**Calculated density of states near the Fermi level and maximum atomic spin moment of films that contain cobalt**

The table lists the density of states near the Fermi level and maximum atomic spin moment of 10 films that contain cobalt, as calculated with LDA in GPAW. The crystal structures had been relaxed with PBEsol before these calculations.

| crystal | crystal structure | film | DOS within 0.2 eV of the Fermi level (states/eV per atom) | max. spin moment of an atom (μB) |
|---|---|---|---|---|
| CoRuSi2(100) | P2_1 | 9.1 Å | 0.488 | 0.0 |
| SrCo2As2(101) | I4/mmm | 7.4 Å | 0.571 | 0.0 |
| MnCoMoB4(001) | – | 12 Å, Mn at the surface | 0.469 | 0.6 |
| AlCoCuW(110) | P4mm | 3.9 Å | 0.933 | 0.7 |
| Co4SiGe(010) | P2_1/m | 5.6 Å | 1.323 | 1.6 |
| CoCu(10-10) | P-3m1 | 8.6 Å | 0.726 | 1.6 |
| CoNi2(0001) | – | 12 Å, Ni at the surface | 1.319 | 1.7 |
| Co2Cu3(001) | Immm | 18.9 Å | 0.930 | 1.7 |
| CoRh(10-10) | R-3m | 5.3 Å | 1.800 | 1.8 |
| FeCo2(11-20) | P-6m2 | 3.7 Å | 1.202 | 2.8 |

The maximum atomic spin moment broadly follows the density of states near the Fermi level: where the density of states near the Fermi level is higher, the maximum atomic spin moment is mostly larger too. One exception concerns Co4SiGe(010) and Co2Cu3(001). The density of states near the Fermi level is higher for Co4SiGe(010) (1.323 states/eV per atom) than for Co2Cu3(001) (0.930 states/eV per atom), while the maximum atomic spin moment of Co4SiGe(010), at 1.6 μB, is smaller than that of Co2Cu3(001), at 1.7 μB.